# Minimum direct gaps of crystals that contain cadmium

For 17 crystals that contain cadmium, the minimum direct gaps were calculated with G0W0@PBE, using VASP. The results are given in the following table. The structures used were those relaxed previously with PBEsol, a separate method. The mean atomic mass in the table is not a result of the calculations. It follows directly from the chemical formula.

\begin{tabular}{lrr}
\hline
crystal & mean atomic mass (u) & minimum direct gap (eV) \\
\hline
BeCd2S3 (P3m1) & 55.00 & 2.586 \\
InCd2AgSe4 (I-42m) & 95.42 & 0.826 \\
ZnCdSeS (Pmm2) & 72.21 & 1.814 \\
ZnCd2HgS4 (P3m1) & 77.38 & 1.272 \\
Mg3CdO4 (Pm-3m) & 31.17 & 4.908 \\
MgCdHgSe3 (P3m1) & 95.70 & 0.764 \\
LiCdP (half-Heusler) & 50.11 & 1.230 \\
SrCdF4 (P4/mmm) & 46.00 & 7.171 \\
ZnCdSi2O6 (R3) & 33.00 & 5.146 \\
Cd4Te2SeS (P3m1) & 101.98 & 0.710 \\
ZnCd2Te2Se (P3m1) & 104.06 & 1.018 \\
MgZnCdS3 (P3m1) & 49.71 & 2.830 \\
BeCdTeSe (Pmm2) & 82.00 & 1.891 \\
MgCdTe2 (P3m1) & 97.98 & 2.248 \\
CdF2 (P3\_121) & 50.14 & 4.343 \\
ZnCdSe2 (P3m1) & 83.93 & 1.593 \\
CdH2O2 (Cm) & 29.28 & 3.364 \\
\hline
\end{tabular}

Of all entries, SrCdF4 has the largest minimum direct gap (7.171 eV) and Cd4Te2SeS the smallest (0.710 eV). In general, the minimum direct gap is smaller where the mean atomic mass is higher. One departure from this concerns MgCdTe2 and LiCdP. Although the mean atomic mass of MgCdTe2 is higher, at 97.98 u against 50.11 u, its minimum direct gap is larger, at 2.248 eV against 1.230 eV. For the 3 entries that contain oxygen, the mean minimum direct gap comes to 4.473 eV. The rest of the table averages 2.164 eV. Although LiCdP and CdF2 are close in mean atomic mass, at 50.11 u and 50.14 u, their minimum direct gap is 1.230 eV and 4.343 eV respectively.